# Calculated band gap and ionisation energy of films that contain indium

Here are the band gap and ionisation energy I calculated for 9 films that contain indium, using vdW-DF-cx as implemented in SIESTA 5.4.2. The geometries come from an earlier relaxation with PBEsol, not from these calculations.

```
crystal          crystal structure    film  band gap (eV)  ionisation energy (eV)
InAgO2(11-20)                 R-3m   4.9 Å          0.692                   5.117
GaInSb2(11-20)                 R3m   8.9 Å          0.717                   4.508
GaIn3As4(010)                   Cm  10.6 Å          0.835                   4.831
AlIn4As3P2(100)              I-4m2   8.4 Å          1.178                   5.059
InN(11-20)                wurtzite   3.5 Å          1.285                   5.432
GaInS3(10-10)                  R32   7.4 Å          1.443                   6.190
In2Ag3BiO6(010)               C2/m  10.2 Å          1.600                   5.086
In5SbP4(11-20)                 R3m   4.2 Å          1.691                   5.142
AlInO3(11-20)                  R3c  10.3 Å          1.848                   6.663
```

Of all the crystals in the table, AlInO3(11-20) has the largest band gap, at 1.848 eV, while InAgO2(11-20) has the smallest, at 0.692 eV. The ionisation energy and the band gap broadly go together here, so that a higher ionisation energy usually comes with a larger band gap.

InAgO2(11-20) and GaIn3As4(010) go against the trend. With an ionisation energy of 5.117 eV, InAgO2(11-20) lies above GaIn3As4(010) at 4.831 eV, while its band gap is smaller, at 0.692 eV against 0.835 eV. If you separate out the 3 crystals that contain gallium, their mean band gap is 0.998 eV, against 1.382 eV for the remaining ones.